For each of 10 point defects in crystals that contain tin, we calculated the distance to the site's neighbours and change in volume per atom with SevenNet-0, using SevenNet, and the results are collected in the table below.

```
crystal,crystal structure,defect,mean distance to neighbours (Å),change in volume (%)
Sn,diamond,12.5% Al,2.7238,-4.98
AuSn,NiAs type,"Ta-doped, cell of 32 atoms",2.7424,-1.27
Cs2SnCl6,Fm-3m,"Rb-doped, cell of 36 atoms",3.7612,-0.98
Si7SnC8,R3m,4.76% P,1.8770,0.03
Ca2GeSn,Amm2,25% In,2.7737,0.29
Si3GeSn2C4,R3m,"B-doped, cell of 30 atoms",2.1286,0.84
Si3GeSnC3,P3m1,"Sb-doped, cell of 32 atoms",2.7878,0.97
MnCu2SnS4,I-42m,12.5% Mg,2.4413,2.18
Ba2ZrSnO6,P4/mmm,"Bi-doped, cell of 40 atoms",2.2086,2.22
ZrSnTe,P4/nmm,"Pb-doped, cell of 24 atoms",3.2656,3.39
```

The distance to the site's neighbours and the change in volume per atom seem to vary independently in this set of crystals, with no clear pattern linking them. In distance to the site's neighbours, Sn with 12.5% Al and Ca2GeSn with 25% In hardly differ (2.7238 Å and 2.7737 Å). In change in volume per atom, on the other hand, they are clearly different (-4.98 % and 0.29 %). Taking the mean distance to the site's neighbours of the 3 crystals that contain carbon gives 2.2645 Å, and the same mean for all the others gives 2.8452 Å.